This table holds effective electron mass and band gap for 13 crystals of two elements, each obtained from WC calculations run in FLEUR. The calculations used structures previously relaxed with r2SCAN.

| crystal | structure | electron mass (mₑ) | band gap (eV) |
|---|---|---|---|
| Sn3As4 | P-43m | 0.091 | 0.36 |
| CdS | wurtzite | 0.113 | 1.01 |
| K3Sb | Fm-3m | 0.114 | 0.77 |
| SnO2 | P4_2/nmc | 0.153 | 1.04 |
| ZnS | wurtzite | 0.168 | 2.05 |
| GaP | wurtzite | 0.175 | 1.27 |
| BAs | zinc blende | 0.292 | 1.10 |
| BP | zinc blende | 0.310 | 1.15 |
| BSb | zinc blende | 0.312 | 0.67 |
| TiO2 | P4_2/nmc | 0.718 | 2.49 |
| AcI3 | P6_3/m | 0.735 | 2.80 |
| AcBr3 | P6_3/m | 0.820 | 4.01 |
| HfO2 | P4_2/nmc | 0.871 | 4.60 |

Of all entries, HfO2 reaches the largest effective electron mass (0.871 mₑ), while Sn3As4 has the smallest (0.091 mₑ). The effective electron mass and the band gap tend to increase together across the table. Counterexample: BSb, effective electron mass 0.312 mₑ, band gap 0.67 eV, against ZnS, effective electron mass 0.168 mₑ, band gap 2.05 eV. The effective electron mass is larger for BSb, the band gap smaller. The band gaps here come from WC, which usually gives values smaller than those measured.